Values of minimum direct gap and effective hole mass in a set of crystals that contain nitrogen

For 18 crystals that contain nitrogen, the minimum direct gap and effective hole mass were calculated with WC using GPAW 26.7.0, and the results are collected below. Crystal structures were taken from earlier PBEsol relaxations.

| crystal | structure | minimum direct gap (eV) | hole mass (mₑ) |
|---|---|---|---|
| AlN | wurtzite | 4.13 | 0.681 |
| SiGeSnN4 | Cm | 1.09 | 0.656 |
| Al2B2PN3 | Pm | 1.56 | 0.388 |
| Si2N2O | Cmc2_1 | 5.01 | 2.322 |
| NaN3 | R-3m | 4.44 | 2.259 |
| MgBe2N2 | P-3m1 | 5.07 | 0.806 |
| GaInN2 | P3m1 | 0.31 | 0.143 |
| Al2GaP2N | I-4m2 | 0.39 | 0.265 |
| Al2GaInN4 | P-42m | 1.92 | 0.487 |
| ScGaN2 | P3m1 | 2.28 | 2.526 |
| ZnBe2N2 | P-3m1 | 3.57 | 0.630 |
| ScInN2 | P-3m1 | 1.09 | 0.406 |
| CaBe2N2 | P-3m1 | 2.85 | 0.563 |
| LiNO3 | R-3c | 3.42 | 3.550 |
| Be2CdN2 | P-3m1 | 1.56 | 0.656 |
| Ga3AlN4 | P3m1 | 2.39 | 0.538 |
| AlGaB2N4 | Cm | 3.96 | 0.673 |
| YGaN2 | P-4m2 | 1.74 | 1.369 |

The minimum direct gap is usually larger where the effective hole mass is larger. Exceptions exist. One is YGaN2, whose effective hole mass of 1.369 mₑ is larger than the 0.630 mₑ of ZnBe2N2, while its minimum direct gap of 1.74 eV is smaller than the 3.57 eV of ZnBe2N2. Averaged over the 3 crystals that contain indium, the minimum direct gap is 1.11 eV, against 2.90 eV for the rest.